### Calculated defect formation energy and maximum shift of a host atom of point defects in crystals that contain oxygen

For 20 point defects in crystals that contain oxygen, the defect formation energy and maximum shift of a host atom were determined by calculation. The method was SevenNet-0 and the code was SevenNet.

```
crystal     crystal structure                                             defect  defect formation energy (eV)  max. shift of a host atom (Å)
AlGaIn2O6               P-6m2                Al-on-Ga antisite, cell of 40 atoms                        -2.794                          0.061
Mg2Al3GaO8               R-3m                       Al vacancy, cell of 27 atoms                        11.718                          0.281
ScAl3O6                    R3         Al vacancy (site 1 of 3), cell of 39 atoms                        11.279                          0.261
AlGa3O6                    Cm         Ga vacancy (site 3 of 3), cell of 29 atoms                         9.140                          0.181
ZrHfO4                 I4_1/a                  Zr interstitial, cell of 25 atoms                         4.312                          0.444
SiSn3O8                  Cmmm         O vacancy (next to 1 Si), cell of 23 atoms                         3.899                          0.753
CsAlO2                  Fd-3m                       Al vacancy, cell of 31 atoms                        12.323                          0.712
CaIrO3                   Cmcm                   B interstitial, cell of 31 atoms                        -1.673                          0.393
Na3InP2O8                C2/m          O vacancy (site 1 of 3), cell of 41 atoms                         4.607                          0.234
Sc2AlInO6                  R3         Sc vacancy (site 2 of 2), cell of 39 atoms                        12.443                          0.260
Zr2SiGeO8                 I-4  Ge-on-Zr antisite (site 1 of 2), cell of 24 atoms                         7.145                          0.253
CaSeO4                 I4_1/a                       Ca vacancy, cell of 23 atoms                        10.411                          0.157
Zn3BeO4                 I-42m                        O vacancy, cell of 31 atoms                         4.711                          0.412
Mg5ZnO6                    Cm          O vacancy (site 5 of 6), cell of 35 atoms                         5.971                          0.460
HfTi3O8                    Cm          O vacancy (site 4 of 8), cell of 35 atoms                         5.373                          0.294
BaSrNb2O6              P4/mmm          O vacancy (4-fold site), cell of 29 atoms                         5.965                          0.082
MgZn2O3                  P3m1         Mg vacancy (site 2 of 2), cell of 35 atoms                         7.945                          0.492
Al2SnPbO6                  R3                Al-on-Pb antisite, cell of 40 atoms                        -2.763                          0.510
MgSiO3                   C2/m                       Mg vacancy, cell of 29 atoms                         7.330                          0.222
TiO2                 P4_2/mnm                       Ti vacancy, cell of 23 atoms                         4.813                          0.550
```

The maximum shift of a host atom and the defect formation energy do not appear to be related in any systematic way here. Of the crystals considered, the Sc vacancy in Sc2AlInO6 has the highest defect formation energy, at 12.443 eV, whereas the Al-on-Ga antisite in AlGaIn2O6 has the lowest, at -2.794 eV.